**A comparison of lattice parameter a, density and formation energy across crystals of space group P6/mmm that contain germanium**

This section turns to 14 crystals of space group P6/mmm that contain germanium, whose lattice parameter a, density and formation energy were computed with PBEsol as implemented in the unnamed code and are listed in the table that follows. It should be kept in mind that the mean atomic mass is determined by the formula and is not an outcome of the calculations.

| crystal | a (Å) | density (g/cm³) | mean atomic mass (u) | formation energy (eV/atom) |
|---|---|---|---|---|
| SrGe2 | 4.4255 | 5.18 | 77.63 | -0.4837 |
| Ge2Sn | 4.8922 | 6.96 | 87.99 | 0.1897 |
| NbCo6Ge6 | 4.9544 | 9.00 | 67.87 | -0.3292 |
| TiCo6Ge6 | 4.9563 | 8.58 | 64.40 | -0.3733 |
| MnCoGe2 | 4.9614 | 7.74 | 64.78 | -0.2251 |
| HfCo6Ge6 | 4.9813 | 9.73 | 74.45 | -0.3919 |
| ZrCo6Ge6 | 4.9918 | 8.82 | 67.74 | -0.4164 |
| MgCo6Ge6 | 4.9931 | 8.21 | 62.59 | -0.3092 |
| MnIrGe2 | 5.2701 | 10.28 | 98.10 | -0.0794 |
| Mn3Ge2Pb | 5.3053 | 9.08 | 86.21 | -0.0145 |
| NbRh6Ge6 | 5.3509 | 9.78 | 88.17 | -0.4230 |
| Mn3CdGe2 | 5.3571 | 7.43 | 70.41 | 0.0757 |
| NbIr6Ge6 | 5.4222 | 13.92 | 129.39 | -0.1348 |
| LaIr3Ge2 | 5.6320 | 13.68 | 143.47 | -0.6647 |

- Of all the crystals listed, LaIr3Ge2 shows the largest lattice parameter a (5.6320 Å), while the smallest lattice parameter a belongs to SrGe2 (4.4255 Å).
- The lattice parameter a and the density broadly move together in this set, so that crystals with a larger lattice parameter a mostly show a higher density as well.
- Mn3CdGe2 runs against this tendency: its lattice parameter a of 5.3571 Å is larger than that of HfCo6Ge6 (4.9813 Å), yet its density, 7.43 g/cm³, is lower than the 9.73 g/cm³ found for HfCo6Ge6.
- The series TiCo6Ge6 4.9563 Å, ZrCo6Ge6 4.9918 Å, HfCo6Ge6 4.9813 Å replaces one element by its heavier counterparts in the same group, but the lattice parameter a does not change monotonically along it.